Listed here are ionisation energy and mean nearest-neighbour distance for 13 films that contain oxygen. They were obtained from calculations with Quantum ESPRESSO 7.5 at the PBEsol level.

```
crystal         crystal structure    film  ionisation energy (eV)  mean nearest-neighbour distance (Å)
SrBi2O6(11-20)              P-31m   5.6 Å                    7.11                                2.087
CdGeO3(11-20)                R-3c   7.9 Å                    6.63                                1.932
SiO2(0001)                 P3_121   5.5 Å                    8.27                                1.576
CaSO4(100)                   Cmcm   3.5 Å                    7.16                                1.633
Mg5ZnO6(100)                 C2/m   6.3 Å                    5.09                                2.096
SnSiO4(010)                P2_1/c   4.6 Å                    8.11                                1.764
PdAs2O6(11-20)              P-31m   7.4 Å                    6.53                                1.843
Ba2ZrO4(001)               I4/mmm  13.4 Å                    3.87                                2.268
TaNbO5(010)                    Cm   3.8 Å                    6.76                                1.852
YTaO4(010)                 P2_1/c   9.9 Å                    7.40                                1.954
NbGaO4(100)                  C2/m   6.0 Å                    7.58                                1.890
RbAuO2(100)                  Cmcm  11.8 Å                    3.71                                2.186
LaYO3(010)                   C2/m   7.6 Å                    4.20                                2.218
```

The ionisation energy and the mean nearest-neighbour distance broadly move in opposite directions: a higher ionisation energy usually comes with a smaller mean nearest-neighbour distance. A counterexample is YTaO4(010) against PdAs2O6(11-20): its ionisation energy is higher (7.40 eV against 6.53 eV), but its mean nearest-neighbour distance of 1.954 Å is larger than the 1.843 Å of PdAs2O6(11-20). The ionisation energy of SrBi2O6(11-20) (7.11 eV) is close to that of CaSO4(100) (7.16 eV), while their mean nearest-neighbour distances differ markedly: 2.087 Å against 1.633 Å. The ionisation energy ranges from 3.71 eV for RbAuO2(100) to 8.27 eV for SiO2(0001).